For 17 point defects in crystals that contain gallium, we collect here the defect formation energy and maximum gap near the Fermi level as obtained from PBE calculations carried out in Quantum ESPRESSO 7.5.

| crystal | crystal structure | defect | defect formation energy (eV) | max. gap near the Fermi level (eV) |
|---|---|---|---|---|
| Al5GaN6 | R3 | Al vacancy (site 1 of 3), cell of 47 atoms | 9.0 | 2.6 |
| Al2Ga3P5 | R3m | Ga-on-Al antisite (site 2 of 2), cell of 30 atoms | 0.4 | 1.6 |
| ZnGa2O4 | spinel | O interstitial, cell of 29 atoms | 2.5 | 1.4 |
| AlGa3In4N8 | P-4 | Al-on-In antisite (site 1 of 3), cell of 32 atoms | -2.7 | 0.6 |
| Ga2O3 | R-3c | O vacancy, cell of 39 atoms | 1.5 | 1.9 |
| GaP | R-3m | H interstitial, cell of 29 atoms | 1.3 | 1.0 |
| Ga3In2As2P3 | Cm | In-on-Ga antisite (next to 1 As and 3 P), cell of 30 atoms | 0.3 | 0.5 |
| Al3Ga2InAs6 | Cm | In-on-Al antisite (site 3 of 3), cell of 24 atoms | 0.7 | 0.5 |
| AlGa2As2P | I-4m2 | As-on-Al antisite, cell of 30 atoms | 2.3 | 0.5 |
| Ga5InP6 | Cm | P vacancy (site 5 of 6), cell of 23 atoms | 2.2 | 0.4 |
| GaIn3N4 | P-43m | In interstitial, cell of 33 atoms | 5.6 | 0.4 |
| AlGaIn2O6 | P-6m2 | In interstitial, cell of 31 atoms | 5.6 | 1.2 |
| GaIn5N6 | P3m1 | N vacancy (site 5 of 6), cell of 35 atoms | 1.5 | 0.2 |
| AlGa2InO6 | R3 | Li interstitial, cell of 41 atoms | 0.5 | 2.4 |
| ScGaN2 | R-3m | Sc vacancy, cell of 27 atoms | 8.2 | 1.9 |
| Ga2S3 | Cc | Li interstitial, cell of 31 atoms | -0.8 | 1.5 |
| GaInO3 | R32 | In-on-Ga antisite, cell of 40 atoms | 0.7 | 1.5 |

There is no evident connection here between the defect formation energy and the maximum gap near the Fermi level. For the 3 entries that contain arsenic, the mean maximum gap near the Fermi level comes to 0.5 eV. The other entries average 1.3 eV.

The defects considered here are neutral, and their energies refer to atoms exchanged with the pure elements.